Using LDA in FLEUR MaX-R8.1, we calculated the minimum direct gap, effective hole mass and effective electron mass of 14 crystals that contain gallium, which the table below summarizes. The calculations start from structures previously relaxed with PBEsol. Unlike the other columns, the mean atomic mass is derived from the formula rather than calculated.

| crystal | mean atomic mass (u) | minimum direct gap (eV) | hole mass (mₑ) | electron mass (mₑ) |
|---|---|---|---|---|
| Ga2InN3 (I-4m2) | 49 | 0.703 | 0.2 | 0.091 |
| YScGa2N4 (R-3m) | 41 | 0.978 | 0.5 | 0.298 |
| Al2GaN3 (I4/mmm) | 28 | 3.355 | 0.7 | 0.458 |
| AlGaIn2O6 (R3) | 42 | 2.193 | 1.7 | 0.234 |
| YAl2GaN4 (P-42m) | 34 | 2.551 | 1.6 | 0.240 |
| Y2ScGaN4 (R-3m) | 44 | 1.317 | 0.6 | 0.306 |
| InGaZnO4 (R3m) | 45 | 1.211 | 1.0 | 0.192 |
| AlGa3AsP3 (R3m) | 50 | 1.172 | 0.2 | 0.333 |
| YAlGa2N4 (Pm) | 39 | 1.835 | 1.7 | 0.191 |
| Al2GaSbAs2 (I-4m2) | 66 | 0.766 | 0.1 | 0.063 |
| AlGa3SbP3 (R3m) | 56 | 0.409 | 0.2 | 0.118 |
| ScAl2GaN4 (Cm) | 28 | 3.289 | 0.7 | 0.518 |
| GaB2PN2 (I-4m2) | 25 | 0.885 | 0.3 | 0.405 |
| Y2ScGaN4 (R3m) | 44 | 1.279 | 0.6 | 0.289 |

Crystals with a higher mean atomic mass tend to have a smaller effective electron mass. The trend does not hold for AlGa3AsP3 and YAlGa2N4. Although the mean atomic mass of AlGa3AsP3 is higher (50 u compared with 39 u), its effective electron mass is larger, at 0.333 mₑ against 0.191 mₑ. Values of the effective electron mass lie between 0.063 mₑ, for Al2GaSbAs2, and 0.518 mₑ, for ScAl2GaN4.